I used GPAW with r2SCAN to calculate the lattice parameter a and maximum zone-centre phonon frequency without LO shift of the 14 crystals with the rock-salt structure in this table.

| crystal | a (Å) | max. phonon at Γ, no LO shift (cm⁻¹) |
|---|---|---|
| SiC | 4.0424 | 393.2 |
| MgO | 4.2109 | 398.9 |
| TiC | 4.3324 | 511.1 |
| HfC | 4.6475 | 422.9 |
| ZrC | 4.7072 | 402.5 |
| CdO | 4.7073 | 266.4 |
| YSe | 5.7556 | 206.9 |
| ScSb | 5.8828 | 206.7 |
| CsF | 6.0295 | 123.9 |
| PbSe | 6.1702 | 28.7 |
| LaAs | 6.2015 | 121.9 |
| YBi | 6.3220 | 138.4 |
| RbCl | 6.5933 | 119.6 |
| CsI | 7.7948 | 62.0 |

On the whole, the maximum zone-centre phonon frequency without LO shift is lower where the lattice parameter a is larger. I note HfC against SiC as an exception: the lattice parameter a is 4.6475 Å vs. 4.0424 Å, so the lattice parameter a of HfC is larger, while its maximum zone-centre phonon frequency without LO shift, 422.9 cm⁻¹, is higher than the 393.2 cm⁻¹ I get for SiC. Down one group, with everything else fixed, the maximum zone-centre phonon frequency without LO shift goes up at some steps and down at others: TiC 511.1 cm⁻¹, ZrC 402.5 cm⁻¹, HfC 422.9 cm⁻¹. Mean maximum zone-centre phonon frequency without LO shift: 432.4 cm⁻¹ for the 4 crystals that contain carbon, 167.3 cm⁻¹ for the others. The maximum zone-centre phonon frequency without LO shift ranges from 28.7 cm⁻¹ for PbSe to 511.1 cm⁻¹ for TiC.